For 11 crystals that contain tin, the mean nearest-neighbour distance, maximum zone-centre phonon frequency without LO shift and density were calculated with SevenNet-0 in SevenNet. The values are collected in the following table. These calculations leave open whether every crystal listed can be made, and several exist only on paper.

| crystal | structure | mean nearest-neighbour distance (Å) | max. phonon at Γ, no LO shift (cm⁻¹) | density (g/cm³) |
|---|---|---|---|---|
| Mn6AlSnC2 | P4/mmm | 2.0767 | 619.68 | 7.270 |
| SnTeO4 | Cmmm | 2.1274 | 648.69 | 6.293 |
| LiAlSn2O6 | P4/mmm | 2.1587 | 808.97 | 4.736 |
| MgCdSn2O4 | P3m1 | 2.1617 | 454.46 | 5.308 |
| La2PtSnO6 | R-3 | 2.1656 | 492.56 | 8.191 |
| SrTiSnPbO6 | P4/mmm | 2.1672 | 736.63 | 7.018 |
| HfRuSnPbO6 | F-43m | 2.1703 | 779.92 | 8.736 |
| Mg3SnO4 | Pm-3m | 2.2912 | 271.10 | 4.411 |
| TiSnS4 | Imma | 2.4731 | 298.67 | 3.659 |
| CuAgPdSn | Pm | 2.7571 | 172.18 | 9.832 |
| Zr3Sn | Fm-3m | 3.0764 | 142.02 | 7.267 |

Within this set, the density does not follow the mean nearest-neighbour distance in any clear way. LiAlSn2O6 and La2PtSnO6 have nearly the same mean nearest-neighbour distance, 2.1587 Å and 2.1656 Å, but clearly different values of density, 4.736 g/cm³ and 8.191 g/cm³.